Computed band gaps of crystals that contain oxygen

The table below lists the band gaps of 9 crystals that contain oxygen, calculated with PBEsol0 in the unnamed plane-wave code. The structures used here come from an earlier relaxation with PBE, not with the method used for these values. The mean atomic mass is given by the formula alone, so it is not a calculated result.

| crystal | structure | mean atomic mass (u) | band gap (eV) |
|---|---|---|---|
| BaTiO3 | R3m | 46.64 | 4.8 |
| WO3 | ReO3 type | 57.96 | 2.3 |
| YScAl2O6 | P2_1/c | 28.38 | 5.6 |
| WMoO6 | P4mm | 46.97 | 1.9 |
| TlAu7O4 | C2/m | 137.26 | 2.4 |
| SnO2 | P3_221 | 50.24 | 4.1 |
| Zr2HfTiO8 | P1 | 44.73 | 5.6 |
| In2MoO6 | P4_2/mnm | 46.84 | 2.9 |
| TiO2 | P3_221 | 26.62 | 5.7 |

Looking down the columns, the crystals with the larger band gap usually have the lower mean atomic mass. TlAu7O4 and WMoO6 go against this. The band gap of TlAu7O4 is larger (2.4 eV against 1.9 eV), but its mean atomic mass is higher than that of WMoO6 (137.26 u against 46.97 u). On average, the band gap is 5.4 eV for the 3 crystals that contain titanium and 3.2 eV for the remaining ones. TiO2 has the largest band gap in the table, 5.7 eV, and WMoO6 the smallest, 1.9 eV.